# The distance to the site's neighbours and change in volume per atom of point defects in crystals that contain gallium

For each of 9 point defects in crystals that contain gallium, the table gives the distance to the site's neighbours and change in volume per atom, computed with r2SCAN using the unnamed code.

| crystal | crystal structure | defect | mean distance to neighbours (Å) | change in volume (%) |
|---|---|---|---|---|
| Ga2Se3 | I4_1md | Sb-doped, cell of 40 atoms | 2.6270 | 1.372 |
| Al2GaInP4 | R3m | Cd-doped, cell of 32 atoms | 2.5129 | 1.198 |
| Ga2InP3 | I-4m2 | Sn-doped, cell of 30 atoms | 2.5379 | 0.883 |
| Al2Ga4Sb5As | P3m1 | Te-doped, cell of 48 atoms | 2.7609 | 0.745 |
| AlGa | Pm | Ge-doped, cell of 32 atoms | 2.9002 | 0.540 |
| Al4Ga3As4N3 | Imm2 | 25% Si | 2.4478 | -0.409 |
| YScGaN3 | P3m1 | 16.7% Ge | 2.1366 | -0.458 |
| ZnGa2O4 | spinel | B-doped, cell of 56 atoms | 1.5736 | -1.246 |
| Ga5InBAs7 | R3m | 20% Be | 2.3252 | -3.724 |

On the whole, crystals with a larger distance to the site's neighbours also have a larger change in volume per atom, though the rule is not strict. The comparison of Ge-doped AlGa with Cd-doped Al2GaInP4 goes against the trend. With 2.9002 Å to 2.5129 Å, Ge-doped AlGa has the larger distance to the site's neighbours, but with 0.540 % to 1.198 %, its change in volume per atom is the smaller of the two.